# Values of minimum direct gap and formation energy for crystals of three elements

Calculations with PBEsol in GPAW 26.7.0 yield the minimum direct gap and formation energy of the 11 crystals of three elements in the table.

| crystal | minimum direct gap (eV) | formation energy (eV/atom) |
|---|---|---|
| K2PtC2 (P-3m1) | 0.95 | -0.033 |
| KSnSb (P6_3mc) | 0.37 | -0.329 |
| Cd6SeS5 (Cm) | 0.90 | -0.626 |
| Zn3SeS2 (Imm2) | 1.70 | -0.770 |
| MgHgS2 (R3m) | 0.76 | -0.816 |
| Rb3TaO8 (I-42m) | 3.41 | -1.478 |
| MgZn3O4 (Cm) | 1.24 | -1.764 |
| TiGeO4 (R-3m) | 4.08 | -2.272 |
| HfGeO4 (P-42_1m) | 2.41 | -2.552 |
| MgHfO3 (I4/mcm) | 2.06 | -2.872 |
| ZrTiO4 (Pmn2_1) | 3.39 | -3.188 |

Of the crystals listed, K2PtC2 has the highest formation energy, at -0.033 eV/atom, and ZrTiO4 the lowest formation energy, at -3.188 eV/atom. Where the minimum direct gap is larger, the formation energy is mostly lower. A counterexample is Rb3TaO8, whose minimum direct gap of 3.41 eV is larger than the 2.06 eV of MgHfO3, while its formation energy, -1.478 eV/atom, is higher than the -2.872 eV/atom found for MgHfO3. Averaged over the 6 crystals that contain oxygen, the formation energy is -2.354 eV/atom, against -0.515 eV/atom for the rest. Rb3TaO8 and ZrTiO4 have nearly the same minimum direct gap, 3.41 eV and 3.39 eV, but clearly different values of formation energy, -1.478 eV/atom and -3.188 eV/atom.